**The volume per atom and density of crystals with the antifluorite structure**

The following table gives calculated values for 12 crystals with the antifluorite structure: the volume per atom and density, obtained with PBE in the unnamed code.

\begin{tabular}{lrr}
\hline
crystal & volume per atom (Å³) & density (g/cm³) \\
\hline
Rb2Na & 80.81 & 1.33 \\
Sr2Ca & 62.83 & 1.90 \\
K2Hf & 58.58 & 2.42 \\
Rb2Ag & 56.58 & 2.73 \\
K2Os & 41.20 & 3.61 \\
Mg2I & 37.10 & 2.62 \\
Ge2Sb & 26.69 & 5.54 \\
Ti2In & 22.71 & 5.13 \\
Hg2O & 18.71 & 12.34 \\
Cu2Cl & 17.36 & 5.18 \\
Ru2Mo & 16.96 & 9.73 \\
Mg2C & 13.56 & 2.47 \\
\hline
\end{tabular}

On the whole, the volume per atom and the density move in opposite directions: where the volume per atom is larger, the density is mostly lower. The trend does not hold for Ge2Sb and Mg2C. Although Ge2Sb has the larger volume per atom, 26.69 Å³ compared with 13.56 Å³, its density of 5.54 g/cm³ is higher than that of Mg2C, 2.47 g/cm³. Although Ge2Sb has the larger volume per atom, it is the denser of the two, because its atoms are heavier on average: 89.01 u against 20.21 u for Mg2C. The highest density belongs to Hg2O, at 12.34 g/cm³. The lowest density belongs to Rb2Na, at 1.33 g/cm³.